# Density and mean nearest-neighbour distance of crystals of space group P6_3/mmc that contain cobalt

Using VASP with r2SCAN, we obtained the density and mean nearest-neighbour distance of 11 crystals of space group P6_3/mmc that contain cobalt, listed below. We list the mean atomic mass for reference. It follows from the formula.

| crystal | density (g/cm³) | mean nearest-neighbour distance (Å) | mean atomic mass (u) |
|---|---|---|---|
| Al5Co2 | 4.462 | 2.366 | 36 |
| CoSi | 4.985 | 2.223 | 44 |
| Co2Si | 7.813 | 2.287 | 49 |
| Co3Si | 8.399 | 2.411 | 51 |
| CrCoGe | 8.072 | 2.445 | 61 |
| MnCoGe | 8.108 | 2.454 | 62 |
| Co2Ge | 9.429 | 2.348 | 63 |
| Nb2Co3Ni | 9.366 | 2.491 | 70 |
| NbCo2 | 9.431 | 2.486 | 70 |
| Co2Sn | 9.520 | 2.514 | 79 |
| TaCo2 | 13.399 | 2.482 | 100 |

The mean atomic mass and the mean nearest-neighbour distance broadly rise together: where the mean atomic mass is higher, the mean nearest-neighbour distance is mostly larger. The trend does not hold for Co2Si and Al5Co2. Although Co2Si has the higher mean atomic mass (49 u versus 36 u), its mean nearest-neighbour distance of 2.287 Å is smaller than the 2.366 Å of Al5Co2. We see the same departure for Co2Ge compared with Co3Si. The mean atomic mass is higher for Co2Ge (63 u against 51 u), yet the mean nearest-neighbour distance is smaller for Co2Ge (2.348 Å against 2.411 Å).